Density of states near the Fermi level and change in volume per atom of point defects in crystals that contain lithium

Calculated with PBE in Quantum ESPRESSO 7.5: density of states near the Fermi level and change in volume per atom for 7 point defects in crystals that contain lithium.

| crystal | crystal structure | defect | DOS within 0.4 eV of the Fermi level (states/eV per atom) | change in volume (%) |
|---|---|---|---|---|
| LiMoN2 | Cm | 25% Ru, +2% biaxial strain in the (10-10) plane | 0.22 | -1.4 |
| LiCu2P2 | I4/mmm | 25% S | 0.21 | 3.0 |
| CaLi4CdGe2 | R-3m | Sc-doped, cell of 32 atoms | 0.27 | -1.4 |
| NaLiGaH2 | I4mm | Si-doped, cell of 25 atoms | 0.11 | -1.4 |
| LiBC5 | Amm2 | 25% Ni | 0.11 | -2.3 |
| BaNaLi4Si2 | Pmm2 | 25% Ga | 0.28 | -2.8 |
| NaLiHg | P-6m2 | In-doped, cell of 36 atoms | 0.45 | 0.8 |

Here density of states near the Fermi level says little about change in volume per atom.